The distance to the site's neighbours and change in volume per atom shown here for 14 point defects in crystals that contain nitrogen are calculated values. The unnamed code was used, with PBEsol as the method.

| crystal | crystal structure | defect | mean distance to neighbours (Å) | change in volume (%) |
|---|---|---|---|---|
| TaMoCN | P-6m2 | Cl-doped, cell of 32 atoms | 2.648 | 4.894 |
| HfTi7N4 | Amm2 | P-doped, cell of 24 atoms | 2.285 | 4.863 |
| ZnGaNO | Pca2_1 | As-doped, cell of 32 atoms | 2.297 | 4.570 |
| Li3N | P6/mmm | C-doped, cell of 32 atoms | 2.113 | 2.592 |
| Nb2Cr2CN | P4mm | F-doped, cell of 24 atoms | 2.282 | 1.361 |
| Zr8C3N5 | Cm | B-doped, cell of 48 atoms | 2.330 | 0.459 |
| HfNbCN | R3m | Ta-doped, cell of 28 atoms | 2.210 | -0.041 |
| ZrN | Immm | 12.5% Hf, +3% biaxial strain in the (110) plane | 2.277 | -0.046 |
| VMoN2 | P-6m2 | Ru-doped, cell of 32 atoms | 2.167 | -0.185 |
| Ta4Nb4CN3 | P3m1 | W-doped, cell of 48 atoms | 2.134 | -0.247 |
| HfTiN2F2 | Pm | H-doped, cell of 24 atoms | 2.215 | -0.441 |
| AlGaPN | R3m | 25% Mg | 1.963 | -0.486 |
| InN | wurtzite | Cr-doped, cell of 48 atoms | 1.882 | -1.185 |
| Sn3N4 | P31c | Ge-doped, cell of 28 atoms | 1.871 | -2.473 |

Of all crystals in the table, Ge-doped Sn3N4 has the smallest distance to the site's neighbours (1.871 Å) and Cl-doped TaMoCN the largest (2.648 Å). When the crystals are compared by change in volume per atom, those with the larger values are mostly found to have a larger distance to the site's neighbours too. An exception is found for C-doped Li3N and ZrN with 12.5% Hf: the change in volume per atom of C-doped Li3N is larger (2.592 % against -0.046 %), yet its distance to the site's neighbours is smaller (2.113 Å against 2.277 Å). A mean distance to the site's neighbours of 2.321 Å is found for the 5 crystals that contain carbon, compared with 2.119 Å for the rest.